The following table holds the minimum optical phonon frequency, elastic constant C33 and elastic constant C44 of 14 crystals of space group P4/mmm. Each value was obtained from a PBE calculation in CP2K.

```
crystal,min. optical phonon at Γ (cm⁻¹),C33 (GPa),C44 (GPa)
LaTi2S4I,38.0,70,15.8
LaSc2S4Cl,40.3,76,7.4
CdSnSeS,-43.2,121,21.3
GaNi3Hg2,60.1,146,57.2
TaAl6W,87.8,170,97.8
Al2CuIr,98.6,195,108.4
Sr2NbSbO6,-169.5,217,20.3
Al2CuRu,149.0,224,99.7
VAl,252.9,236,120.3
ZrHfPb2O6,-134.9,302,72.3
ZrSiCN,-272.4,313,101.9
TaCo2Ru,134.5,375,174.1
ZrTaC2,191.7,626,186.8
TaMoC2,143.3,688,166.7
```

Of all crystals in the table, VAl has the highest minimum optical phonon frequency, at 252.9 cm⁻¹. The lowest minimum optical phonon frequency belongs to ZrSiCN, at −272.4 cm⁻¹. The minimum optical phonon frequency broadly follows the elastic constant C44.

One exception is ZrSiCN. Its elastic constant C44 of 101.9 GPa exceeds the 7.4 GPa of LaSc2S4Cl, but its minimum optical phonon frequency (−272.4 cm⁻¹) is lower than that of LaSc2S4Cl (40.3 cm⁻¹). The 4 crystals that contain aluminium have a mean minimum optical phonon frequency of 147.1 cm⁻¹. The others average −1.2 cm⁻¹. Negative entries in the phonon table are to be read as imaginary frequencies. An imaginary frequency indicates that the structure is unstable in the given form. A calculation of this kind does not prove that a crystal can be made. Some of the crystals here exist only on paper.